The table below lists the maximum zone-centre phonon frequency without LO shift and band gap of 9 crystals of two elements, as calculated with PBE+D3(BJ) in VASP 6.6.1. No calculation is needed for the mean atomic mass, since it follows from the formula alone.

| crystal | structure | mean atomic mass (u) | max. phonon at Γ, no LO shift (cm⁻¹) | band gap (eV) |
|---|---|---|---|---|
| NbF5 | I4/m | 31.3 | 678.87 | 4.439 |
| SiSe2 | Ibam | 62.0 | 492.46 | 1.477 |
| SiTe2 | Ibam | 94.4 | 393.59 | 0.000 |
| In2S3 | R-3m | 65.2 | 288.06 | 0.508 |
| BiCl3 | C2/m | 78.8 | 239.85 | 3.134 |
| Cu3Au | Cu3Au type | 96.9 | 231.92 | 0.000 |
| InAs | zinc blende | 94.9 | 208.39 | 0.000 |
| Pt3Te2 | I4/mmm | 168.1 | 195.44 | 0.000 |
| PtPb2 | I4/mmm | 203.2 | 103.73 | 0.000 |

Looking at the maximum zone-centre phonon frequency without LO shift column, NbF5 stands at the top with 678.87 cm⁻¹, whereas PtPb2, at 103.73 cm⁻¹, has the lowest maximum zone-centre phonon frequency without LO shift of the table. The two properties tend to move in opposite directions: where the mean atomic mass is higher, the maximum zone-centre phonon frequency without LO shift is usually lower. One exception is SiTe2 compared with In2S3. Although the mean atomic mass of SiTe2 is higher, at 94.4 u against 65.2 u, its maximum zone-centre phonon frequency without LO shift of 393.59 cm⁻¹ is higher than the 288.06 cm⁻¹ of In2S3.

With PBE+D3(BJ), the calculated band gaps tend to be smaller than the measured values.